The bulk modulus and volume per atom of crystals of space group P-42_1m

The table below lists the bulk modulus and volume per atom of 13 crystals of space group P-42_1m, all of which were calculated with PET-OMat-S in UPET.

```
crystal,bulk modulus (GPa),volume per atom (Å³)
Ag3Se2,53.11,23.724
MnCu2SnSe2S2,59.09,22.286
NaGe5,46.20,21.657
NaSi5,69.36,18.339
HfTaO4,226.67,12.373
TaNbO4,229.80,12.124
Ta2VO6,175.73,12.100
TiSnO4,185.15,11.668
NbVO4,193.75,11.629
TaVO4,209.15,11.524
TiTaO4,205.45,11.491
HfVO4,214.10,11.488
RuWO4,234.47,11.314
```

On the whole, crystals with a larger volume per atom tend to have a lower bulk modulus, although the trend is not without exceptions. This tendency does not hold everywhere. HfTaO4 has a larger volume per atom than NbVO4 (12.373 Å³ against 11.629 Å³), yet its bulk modulus of 226.67 GPa is higher than the 193.75 GPa of NbVO4.